Effective hole mass, volume per atom and effective electron mass of crystals of four elements

We calculated the effective hole mass, volume per atom and effective electron mass of 9 crystals of four elements with r2SCAN, using the unnamed code. The results are listed below.

| crystal | structure | hole mass (mₑ) | volume per atom (Å³) | electron mass (mₑ) |
|---|---|---|---|---|
| Si3SnSe7S | P1 | 1.2 | 27.5 | 1.27 |
| ZrSi4GeN8 | Pm | 1.3 | 11.8 | 0.92 |
| Sc2AsPO8 | I-4m2 | 3.0 | 11.0 | 0.90 |
| Ca2ScBiO6 | R-3 | 1.4 | 13.2 | 0.77 |
| Al3GaInP5 | R3m | 0.4 | 21.5 | 0.36 |
| Mg2ZnCdS4 | Pm | 0.6 | 22.5 | 0.25 |
| Cs3Sn2PbBr9 | P-3m1 | 0.1 | 40.3 | 0.17 |
| AlGa2As2P | Pm | 0.2 | 21.9 | 0.14 |
| AlGa4InAs6 | Cm | 0.1 | 23.7 | 0.06 |

Compared pair by pair, the crystal whose effective hole mass is larger usually has the larger effective electron mass too. Sc2AsPO8 and Si3SnSe7S run counter to this tendency. The effective hole mass of Sc2AsPO8 (3.0 mₑ) exceeds that of Si3SnSe7S (1.2 mₑ), whereas the effective electron mass of Sc2AsPO8 (0.90 mₑ) is smaller than that of Si3SnSe7S (1.27 mₑ). The calculations do not tell us if every crystal here can be made. Some of them have not been made and exist only on paper.